### Calculated formation energy and volume per atom for crystals that contain palladium

Below you'll find the formation energy and volume per atom of 18 crystals that contain palladium. Everything was calculated in VASP at the PBEsol level.

\begin{tabular}{lrrr}
\hline
crystal & structure & formation energy (eV/atom) & volume per atom (Å³) \\
\hline
PdPt3Si4 & Amm2 & -0.66 & 14.25 \\
Li2Pd & P6/mmm & -0.33 & 13.52 \\
Ni6PdIrSi8 & Pm & -0.60 & 12.51 \\
Au3Pd3Sn2 & P-6m2 & -0.28 & 16.98 \\
FeCo2Pd3 & Cm & 0.04 & 12.83 \\
Fe3Co8Pd & P2/m & 0.04 & 10.98 \\
MnPd2Sb & Heusler & -0.29 & 16.13 \\
Zr3CoPd2Ge3 & Amm2 & -0.86 & 16.20 \\
InAu8Pd4Bi3 & I4/mmm & -0.10 & 18.42 \\
NaLiPd6 & C2/m & -0.06 & 14.65 \\
Ag2Au3Pd2Si3 & P2/m & -0.13 & 16.44 \\
Ag2PdSnO4 & I-4m2 & -0.54 & 12.65 \\
PdPtSn2 & P-3m1 & -0.58 & 19.90 \\
MnFe6PdPt2 & P4mm & -0.04 & 12.31 \\
In2Au3Pd2Si3 & P2/m & -0.19 & 17.54 \\
PdSnSb2 & R3m & -0.01 & 29.92 \\
CeCdPd & P-62m & -0.52 & 21.76 \\
NiAg4PdSn2 & Pm & -0.10 & 16.66 \\
\hline
\end{tabular}

PdSnSb2 has the largest volume per atom here, 29.92 Å³. At the other end is Fe3Co8Pd, with 10.98 Å³. There's no obvious trend connecting volume per atom with formation energy in these data.